The table below lists the median optical transition energy and extinction coefficient at 193 nm of 7 crystals that contain silicon. I calculate all values with mBJ in VASP. These values use structures that I first relax with HSE06.

| crystal | structure | median optical transition energy (eV) | extinction coefficient at 193 nm |
|---|---|---|---|
| ZnSiN2 | Pna2_1 | 10.5 | 0.3 |
| SiC | zinc blende | 8.3 | 0.6 |
| SiC | P3m1 | 8.4 | 0.7 |
| GeSiO3 | cubic perovskite | 7.1 | 1.6 |
| CdCu2SiTe4 | I-42m | 4.0 | 2.0 |
| CdCu2SiTe4 | Ama2 | 3.9 | 2.1 |
| FeSi | P2_13 | 2.1 | 2.3 |

ZnSiN2 has the lowest extinction coefficient at 193 nm, 0.3, and FeSi the highest, 2.3. The extinction coefficient at 193 nm and the median optical transition energy mostly run against each other. A higher extinction coefficient at 193 nm usually comes with a lower median optical transition energy. Against this tendency, SiC (P3m1) has a higher extinction coefficient at 193 nm than SiC (zinc blende) (0.7 against 0.6) and yet a higher median optical transition energy (8.4 eV against 8.3 eV).